# Maximum zone-centre phonon frequency without LO shift, mean nearest-neighbour distance, longitudinal speed of sound and bulk modulus of crystals of three elements

The table below lists maximum zone-centre phonon frequency without LO shift, mean nearest-neighbour distance, longitudinal speed of sound and bulk modulus for 11 crystals of three elements. All values were calculated with SevenNet-l3i5 in SevenNet.

\begin{tabular}{lrrrr}
\hline
crystal & max. phonon at Γ, no LO shift (cm⁻¹) & mean nearest-neighbour distance (Å) & longitudinal speed of sound (km/s) & bulk modulus (GPa) \\
\hline
Ga7Sb2As5 (R3m) & 232.0 & 2.507 & 4.14 & 54 \\
GeSnS2 (P4/mmm) & 132.5 & 2.831 & 4.55 & 60 \\
CoCu5Sn6 (R-3) & 218.2 & 2.556 & 3.61 & 79 \\
AlGaCu (half-Heusler) & 231.6 & 2.511 & 4.72 & 90 \\
Si3GeC2 (Imm2) & 654.2 & 2.018 & 7.64 & 118 \\
Mg4Zn3O7 (Cm) & 542.3 & 2.131 & 7.36 & 158 \\
ZrHfN (Cmmm) & 473.2 & 2.249 & 5.00 & 172 \\
Ni3RuSi4 (Pm) & 403.4 & 2.320 & 6.25 & 176 \\
ScGaO3 (R32) & 630.3 & 2.014 & 7.57 & 181 \\
Hf7NbN8 (C2/m) & 517.4 & 2.230 & 5.67 & 272 \\
CoIrRu2 (I4/mmm) & 198.5 & 2.665 & 5.43 & 290 \\
\hline
\end{tabular}

Crystals with a higher longitudinal speed of sound tend to have a higher maximum zone-centre phonon frequency without LO shift as well. The trend does not hold for CoIrRu2 and Ga7Sb2As5. Although CoIrRu2 has the higher longitudinal speed of sound (5.43 km/s versus 4.14 km/s), its maximum zone-centre phonon frequency without LO shift of 198.5 cm⁻¹ is lower than the 232.0 cm⁻¹ of Ga7Sb2As5. The longitudinal speed of sound ranges from 3.61 km/s for CoCu5Sn6 to 7.64 km/s for Si3GeC2.